We calculated the distance to the site's neighbours and change in volume per atom of 9 point defects in crystals that contain selenium with PBE+D3(BJ), using GPAW 26.7.0, and collected the results in the table below.

| crystal | crystal structure | defect | mean distance to neighbours (Å) | change in volume (%) |
|---|---|---|---|---|
| In4TeSe2S | P3m1 | N-doped, cell of 32 atoms | 2.165 | −3.046 |
| TaSe2 | P6_3mc | Cl-doped, cell of 36 atoms | 2.545 | 0.271 |
| SnSeS | C2/m | 25% Nb | 2.565 | −2.428 |
| Pt3Se5S | P3m1 | 5% Cl | 2.568 | 0.462 |
| MoSe2 | P6_3/mmc | 12.5% Nb, +3% biaxial strain in the (0001) plane | 2.572 | −0.791 |
| Zr2TiSe3S3 | P3m1 | Sc-doped, cell of 36 atoms | 2.600 | −1.095 |
| W2SeS3 | P3m1 | Sb-doped, cell of 36 atoms | 2.790 | 0.563 |
| Sn2SeS3 | P3m1 | Br-doped, cell of 24 atoms | 2.867 | 2.038 |
| WTeSe | P3m1 | 25% Bi | 2.953 | 0.280 |

The data showed a general tendency for the distance to the site's neighbours to be larger where the change in volume per atom was larger. One deviation concerned Cl-doped TaSe2 and Sc-doped Zr2TiSe3S3. Although Cl-doped TaSe2 had the larger change in volume per atom, with 0.271 % against −1.095 %, its distance to the site's neighbours (2.545 Å) was smaller than that of Sc-doped Zr2TiSe3S3 (2.600 Å). A further exception was found for Sb-doped W2SeS3 and WTeSe with 25% Bi: Sb-doped W2SeS3 had the larger change in volume per atom (0.563 % against 0.280 %), yet its distance to the site's neighbours of 2.790 Å was smaller than the 2.953 Å of WTeSe with 25% Bi. The calculations placed Br-doped Sn2SeS3 at the top of the range in change in volume per atom, with 2.038 %, and N-doped In4TeSe2S at the bottom, with −3.046 %.